For 18 crystals that contain iron, the longitudinal speed of sound and mean nearest-neighbour distance were computed with PET-OMat-S using UPET, and the results are collected in the following table.

```
crystal    structure  longitudinal speed of sound (km/s)  mean nearest-neighbour distance (Å)
CsFeTe2         C2/c                                 1.8                                2.881
Fe2Co3Pt3       P4mm                                 4.4                                2.542
Fe2CoAg         Pmmm                                 4.4                                2.481
Fe2Pd           Fmmm                                 4.4                                2.613
MnFe6Pt       P4/mmm                                 5.0                                2.478
Fe2CoPd         Pmma                                 5.1                                2.475
Mn2FeGe         Ama2                                 5.2                                2.488
Fe2Co4Ni        C2/m                                 5.4                                2.465
MnFe2Co          R3m                                 5.4                                2.437
MnFe6           C2/m                                 5.6                                2.445
Fe6CoNi         Amm2                                 5.7                                2.457
FeCo8         I4/mmm                                 5.7                                2.459
FeCoNi2         Cmmm                                 5.8                                2.473
Mn2Fe3          C2/m                                 5.8                                2.421
Fe3Co           Immm                                 5.9                                2.459
InFe3O6           R3                                 6.9                                2.011
FeCo2Si6       P-3m1                                 6.9                                2.324
TiFe6Si6      P6/mmm                                 7.1                                2.399
```

When the crystals are compared in pairs, the one with the higher longitudinal speed of sound usually has the smaller mean nearest-neighbour distance. A counterexample is FeCoNi2, whose longitudinal speed of sound (5.8 km/s) is higher than that of MnFe2Co (5.4 km/s) but whose mean nearest-neighbour distance (2.473 Å) is larger than the value for MnFe2Co (2.437 Å). Of the crystals listed, CsFeTe2 has the largest mean nearest-neighbour distance, 2.881 Å, and InFe3O6 has the smallest mean nearest-neighbour distance, 2.011 Å.